**Table of work function and surface energy for films with (110) faces**

The table lists the work function and surface energy of 9 films with (110) faces, calculated with PBEsol in GPAW.

| crystal | crystal structure | film | work function (eV) | surface energy (J/m²) |
|---|---|---|---|---|
| GeBiTe2(110) | P2/m | 12.3 Å | 4.1 | 0.096 |
| In(110) | I4/mmm | 13.5 Å | 4.0 | 0.441 |
| Au(110) | bcc | 6.9 Å | 5.3 | 1.013 |
| NiSi(110) | P2_13 | 9.5 Å | 4.8 | 1.240 |
| LuNiP(110) | half-Heusler | 10.2 Å | 3.6 | 1.706 |
| NiPt(110) | P4/mmm | 9.5 Å | 5.4 | 2.430 |
| TaAlRu2(110) | Heusler | 4.3 Å | 4.8 | 2.763 |
| MnFe3(110) | P4/mmm | 3.9 Å | 4.2 | 3.113 |
| NbC(110) | rock salt | 6.3 Å | 4.0 | 3.415 |

Within this set, knowing the work function of a crystal says little about its surface energy. The work function ranges from 3.6 eV for LuNiP(110) to 5.4 eV for NiPt(110).